The mean nearest-neighbour distance, density and formation energy of crystals of space group P4/mmm from calculation

Below are the mean nearest-neighbour distance, density and formation energy of 11 crystals of space group P4/mmm. They were calculated, not measured. The method was PBEsol, and the program was VASP 6.6.1. The mean atomic mass is not a result of the calculations. It follows from the formula.

```
crystal	mean nearest-neighbour distance (Å)	mean atomic mass (u)	density (g/cm³)	formation energy (eV/atom)
Sr2VMnO6	2.04	37.7	5.69	-2.6601
Sc2InBN4	1.84	33.9	5.06	-0.6029
YAl2InN4	2.17	39.2	5.74	-0.7752
CsGaTc2O6	1.97	49.3	6.30	-1.4507
ZrTaPC	2.41	78.8	9.14	-0.5459
SrZr2PbO6	2.24	57.3	6.72	-2.9442
Ba2ZrHfO6	2.25	64.0	7.32	-3.4427
Ba2NbAsO6	2.17	53.8	6.47	-2.5553
InTlI2	3.56	143.2	6.81	-0.6257
Al4CoIr	2.47	59.8	6.31	-0.5470
Ti2ZnAg	2.75	67.2	7.16	-0.0759
```

No crystal in the table exceeds the density of ZrTaPC, which is 9.14 g/cm³. None falls below that of Sc2InBN4, which is 5.06 g/cm³. Where the density is higher, the mean atomic mass is mostly higher too. Ba2ZrHfO6 does not fit this pattern when set beside InTlI2. Its density is higher, 7.32 g/cm³ against 6.81 g/cm³. Its mean atomic mass is lower, 64.0 u against 143.2 u. The heavier atoms of InTlI2 would raise its density. Their larger volume lowers it more. The volumes per atom are 34.9 Å³ for InTlI2 and 14.5 Å³ for Ba2ZrHfO6. This accounts for InTlI2 being the less dense crystal. A similar density does not imply a similar mean atomic mass. SrZr2PbO6 has 6.72 g/cm³ and InTlI2 has 6.81 g/cm³. The mean atomic masses are 57.3 u and 143.2 u. Split the table into the 3 crystals that contain zirconium and the others. The mean density is 7.73 g/cm³ in the first group. It is 6.19 g/cm³ in the second. Whether all of these crystals can be made is not settled by calculations of this kind. Some are known only on paper.